This screening covered 8 crystals that contain manganese. Their mean nearest-neighbour distance, net spin moment per atom and formation energy were computed with PBEsol in VASP and are collected in the table.

| crystal | structure | mean nearest-neighbour distance (Å) | net moment per atom (μB) | formation energy (eV/atom) |
|---|---|---|---|---|
| Mn5CdTe | P4/mmm | 2.68 | 0.000 | 0.38 |
| Mn4AlPd2Bi | Cm | 2.65 | 1.710 | 0.06 |
| Mn3FeNiPd3 | Imm2 | 2.60 | 2.008 | 0.01 |
| Mn2PdRu | P4/mmm | 2.59 | 0.000 | 0.00 |
| KMnSe2 | R3m | 2.74 | 1.000 | -0.68 |
| MnFe2O4 | spinel | 1.94 | 1.000 | -1.33 |
| Li2MnCoO4 | I-4m2 | 1.92 | 0.505 | -1.71 |
| NbMnO4 | Cmmm | 1.95 | 0.667 | -2.30 |

In this set, a higher formation energy generally comes with a larger mean nearest-neighbour distance, although the relation is not strict. Compare Mn4AlPd2Bi and KMnSe2. The formation energy of Mn4AlPd2Bi (0.06 eV/atom) is higher than that of KMnSe2 (-0.68 eV/atom), but the mean nearest-neighbour distance of Mn4AlPd2Bi (2.65 Å) is smaller than that of KMnSe2 (2.74 Å).

It should be kept in mind that such calculations cannot tell us whether every one of these crystals can actually be made. Some are known only on paper.